Entries: 11 crystals of space group C222 that contain antimony. Columns: mean nearest-neighbour distance and lattice parameter c, as calculated with PBEsol in the unnamed plane-wave code. Mean atomic mass comes from the formula alone, not from the calculations.

```
crystal      mean nearest-neighbour distance (Å)  mean atomic mass (u)  c (Å)
Al6BiSbAs4                                 2.513                  66.0   5.86
AlIn3Tl2Sb6                                2.771                 125.9   6.49
GaAlSb2                                    2.807                  85.1   7.68
AlIn3Au2Sb6                                2.695                 124.7   6.09
AlIn3B2Sb6                                 2.483                  93.6   6.16
Ga2InSb3                                   2.683                 103.3   6.26
AlGa2In3Sb6                                2.707                 103.5   6.35
Al5InSb6                                   2.678                  81.7   6.22
GaInSb2                                    2.880                 107.0   8.01
In6SbAsP4                                  2.584                  84.1   6.02
AuSn2Sb2                                   2.900                 135.6   6.54
```

- Of all entries, GaInSb2 has the largest lattice parameter c at 8.01 Å, while Al6BiSbAs4 has the smallest at 5.86 Å.
- Where the mean nearest-neighbour distance is larger, the lattice parameter c is larger in most cases.
- AlIn3Au2Sb6 and Al5InSb6 run against this: AlIn3Au2Sb6 has the larger mean nearest-neighbour distance (2.695 Å against 2.678 Å), yet its lattice parameter c is smaller, 6.09 Å against 6.22 Å.
- The 4 crystals that contain gallium have a mean lattice parameter c of 7.07 Å. The others average 6.20 Å.